## Computed maximum gap near the Fermi level and substitution energy, point defects in crystals that contain aluminium

This table holds maximum gap near the Fermi level and substitution energy of 9 point defects in crystals that contain aluminium, all worked out by calculation in VASP 6.6.1 with PBE.

\begin{tabular}{lrrrr}
\hline
crystal & crystal structure & defect & max. gap near the Fermi level (eV) & substitution energy (eV) \\
\hline
Al2AsP & Pm & Te-doped, cell of 24 atoms & 1.153 & 1.24 \\
Al2GaInO6 & Cm & Cd-doped, cell of 30 atoms & 2.191 & 6.08 \\
GaAlN2 & R3m & P-doped, cell of 28 atoms & 2.076 & 2.54 \\
ZnAl2O4 & spinel & Co-doped, cell of 28 atoms & 1.449 & 4.95 \\
CdAl2O4 & spinel & Ga-doped, cell of 56 atoms & 2.638 & -0.34 \\
ScAlMgO4 & R3m & Pb-doped, cell of 28 atoms & 2.155 & 7.35 \\
Al4AsP3 & R3m & In-doped, cell of 32 atoms & 1.397 & 0.87 \\
AlBi3O6 & R3 & Pb-doped, cell of 30 atoms & 2.393 & 0.74 \\
Al3Ga2InAs6 & Cm & Si-doped, cell of 24 atoms & 0.531 & 1.57 \\
\hline
\end{tabular}

Of the crystals listed, Ga-doped CdAl2O4 has the largest maximum gap near the Fermi level (2.638 eV). The smallest belongs to Si-doped Al3Ga2InAs6 (0.531 eV). No clear pattern links the maximum gap near the Fermi level to the substitution energy among these crystals.